For 13 crystals that contain indium, we calculated the volume per atom and elastic constant C12 with MACE-MPA-0, using MACE. The results are collected in the table below.

```
crystal              volume per atom (Å³)  C12 (GPa)
InGe2N (P6_3/mmc)                    18.2      139.6
AlGa4InP6 (R3)                       21.9       57.9
InAsO3 (R3m)                         16.1       91.3
InPd5 (P-62m)                        16.2      124.2
In5P4N (R3m)                         24.4       50.8
AlIn3SbN3 (R3m)                      18.1       80.7
GaIn2Bi2P (I-4m2)                    32.7       28.2
YSc3Ga3In2P9 (P31m)                  19.1       61.9
In2CuAsSe2 (I-4m2)                   26.9       27.2
Ga2InB2P5 (I-4m2)                    17.6       35.9
In4As3P (P-43m)                      28.9       48.0
ZnInCdPt (P4mm)                      18.8       76.3
Zr2InSi (P6_3/mmc)                   22.4       70.4
```

The highest elastic constant C12 belongs to InGe2N, at 139.6 GPa. The lowest belongs to In2CuAsSe2, at 27.2 GPa. In most cases, the crystal with the larger volume per atom has the lower elastic constant C12. An example that does not fit is Zr2InSi, whose volume per atom (22.4 Å³) is larger than that of Ga2InB2P5 (17.6 Å³), although its elastic constant C12 (70.4 GPa) is higher than that of Ga2InB2P5 (35.9 GPa). The volume per atom barely separates InGe2N and AlIn3SbN3, at 18.2 Å³ and 18.1 Å³. The elastic constant C12 does: 139.6 GPa against 80.7 GPa. Averaged over the 6 crystals that contain phosphorus, the elastic constant C12 is 47.1 GPa. For the rest it is 87.1 GPa.